For 11 point defects in crystals that contain carbon, the distance to the site's neighbours and change in volume per atom were calculated with PBEsol. The program used was VASP. The table below shows the results.

| crystal | crystal structure | defect | mean distance to neighbours (Å) | change in volume (%) |
|---|---|---|---|---|
| FeSe3C | R-3c | Sb-doped, cell of 30 atoms | 2.577 | 5.021 |
| TaWCN | Pmm2 | 12.5% Si | 2.344 | 2.977 |
| Zr2Hf2C3 | R3m | 8.33% Cl | 2.477 | 2.016 |
| Nb2AsC | P6_3/mmc | Bi-doped, cell of 32 atoms | 2.800 | 1.905 |
| Zr4C3N | R-3m | B-doped, cell of 32 atoms | 2.360 | 1.008 |
| NbSiC2 | P3m1 | 8.33% Ga | 2.062 | 0.795 |
| Ta2W4CN5 | Cm | 10% O | 2.267 | 0.740 |
| MoC | WC type | W-doped, cell of 36 atoms | 2.181 | 0.087 |
| Hf2Si3C5 | P3m1 | N-doped, cell of 30 atoms | 1.967 | -0.646 |
| Ta2Si3C5 | R3m | 16.7% Ga | 2.044 | -0.649 |
| Si4GeC5 | Imm2 | 25% B | 1.726 | -6.903 |

As a rule of thumb for this table, the larger the distance to the site's neighbours, the larger the change in volume per atom. Not every pair of crystals follows it. Bi-doped Nb2AsC and TaWCN with 12.5% Si do not follow this tendency. Bi-doped Nb2AsC has the larger distance to the site's neighbours (2.800 Å against 2.344 Å), but its change in volume per atom is smaller (1.905 % against 2.977 %). Split the table in two groups. The 4 crystals that contain silicon have a mean distance to the site's neighbours of 1.950 Å, and all others have a mean of 2.429 Å.